I calculated the density of states near the Fermi level and work function of 19 films with (110) faces with PBEsol, using GPAW 26.7.0, and collect the results in the table below.

| crystal | crystal structure | film | DOS within 0.2 eV of the Fermi level (states/eV per atom) | work function (eV) |
|---|---|---|---|---|
| BaCa(110) | CsCl type | 9.8 Å | 1.661 | 2.551 |
| Ca(110) | fcc | 17.4 Å | 1.349 | 2.860 |
| ScAg(110) | – | 10 Å, Sc at the surface | 1.074 | 3.661 |
| Mg2InCd(110) | – | 9 Å, Cd at the surface | 0.499 | 3.961 |
| MgIn(110) | – | 9 Å, In at the surface | 0.479 | 4.005 |
| MgAu(110) | CsCl type | 13.8 Å | 0.311 | 4.129 |
| LiGaPd2(110) | Heusler | 4.2 Å | 0.368 | 4.215 |
| Hf2ZnRe(110) | Heusler | 9.2 Å | 0.741 | 4.361 |
| Al3Ga5Au5Sn2(110) | – | 11 Å, Sn at the surface | 0.357 | 4.378 |
| WSi2(110) | I4/mmm | 4.6 Å | 0.711 | 4.461 |
| Si3C(110) | Imm2 | 16.1 Å | 0.165 | 4.499 |
| InN(110) | rock salt | 6.6 Å | 0.178 | 4.544 |
| HfOs(110) | CsCl type | 11.4 Å | 0.621 | 4.609 |
| BeAlB(110) | – | 9 Å, Al at the surface | 0.109 | 4.628 |
| Ni(110) | fcc | 6.1 Å | 1.734 | 4.667 |
| Al2GaPt3(110) | – | 13 Å, Ga at the surface | 0.378 | 4.797 |
| Al2RhRu(110) | P4/mmm | 6.3 Å | 0.802 | 4.806 |
| Al4Ni3Pt(110) | P4/mmm | 6.1 Å | 0.465 | 4.853 |
| Al4CoRh2Ru(110) | P4mm | 10.4 Å | 0.559 | 4.873 |

The densities of states near the Fermi level and work functions in the table do not vary together in any evident manner.